Density and mean nearest-neighbour distance for a set of crystals with the rock-salt structure: calculated values

For 11 crystals with the rock-salt structure, the density and mean nearest-neighbour distance were calculated with AM05 using SIESTA 5.4.2. The results are collected in the following table. The mean atomic mass requires no calculation of the crystal, as it is fixed by the chemical formula.

```json
[
  {"crystal": "KCl", "mean atomic mass (u)": 37, "density (g/cm³)": 1.922, "mean nearest-neighbour distance (Å)": 3.182},
  {"crystal": "CaS", "mean atomic mass (u)": 36, "density (g/cm³)": 2.644, "mean nearest-neighbour distance (Å)": 2.829},
  {"crystal": "YS", "mean atomic mass (u)": 60, "density (g/cm³)": 4.923, "mean nearest-neighbour distance (Å)": 2.733},
  {"crystal": "ScSb", "mean atomic mass (u)": 83, "density (g/cm³)": 5.610, "mean nearest-neighbour distance (Å)": 2.911},
  {"crystal": "YSb", "mean atomic mass (u)": 105, "density (g/cm³)": 6.092, "mean nearest-neighbour distance (Å)": 3.062},
  {"crystal": "PbSe", "mean atomic mass (u)": 143, "density (g/cm³)": 8.094, "mean nearest-neighbour distance (Å)": 3.085},
  {"crystal": "SnSe", "mean atomic mass (u)": 99, "density (g/cm³)": 6.037, "mean nearest-neighbour distance (Å)": 3.007},
  {"crystal": "KF", "mean atomic mass (u)": 29, "density (g/cm³)": 2.503, "mean nearest-neighbour distance (Å)": 2.681},
  {"crystal": "PbTe", "mean atomic mass (u)": 167, "density (g/cm³)": 8.124, "mean nearest-neighbour distance (Å)": 3.247},
  {"crystal": "NaF", "mean atomic mass (u)": 21, "density (g/cm³)": 2.717, "mean nearest-neighbour distance (Å)": 2.341},
  {"crystal": "LaP", "mean atomic mass (u)": 85, "density (g/cm³)": 5.254, "mean nearest-neighbour distance (Å)": 2.994}
]
```

At the two ends of the range in mean nearest-neighbour distance are NaF, with 2.341 Å, and PbTe, with 3.247 Å. In general, the mean nearest-neighbour distance is larger where the mean atomic mass is higher, with some exceptions. One departure from the trend concerns SnSe and KCl. With a mean atomic mass of 99 u, SnSe lies above KCl at 37 u, but its mean nearest-neighbour distance, 3.007 Å, is smaller than that of KCl, 3.182 Å.